We look at 8 crystals that contain gold. Their formation energy and effective hole mass were calculated with PBE+D3(BJ). The code was VASP 6.6.1.

| crystal | structure | formation energy (eV/atom) | hole mass (mₑ) |
|---|---|---|---|
| Au4BrCl3 | Imm2 | −0.1893 | 0.39 |
| K2AuF5 | Cmcm | −1.9425 | 3.02 |
| LiAgAu2Cl8 | P-1 | −0.6690 | 2.59 |
| LiAuI4 | P2_1/c | −0.7341 | 0.99 |
| LiAgAu2Br8 | P-1 | −0.6172 | 1.73 |
| Ag3AuI4 | P3m1 | −0.3126 | 0.70 |
| Au2BrCl | I-4m2 | −0.1802 | 0.39 |
| ScAuBr4 | C2/m | −1.2360 | 1.03 |

The highest formation energy in the table belongs to Au2BrCl. The lowest belongs to K2AuF5. There is a tendency here. A higher formation energy mostly means a smaller effective hole mass. LiAgAu2Cl8 and ScAuBr4 are one exception. The formation energy of LiAgAu2Cl8 is higher (−0.6690 eV/atom against −1.2360 eV/atom). But its effective hole mass is larger (2.59 mₑ against 1.03 mₑ).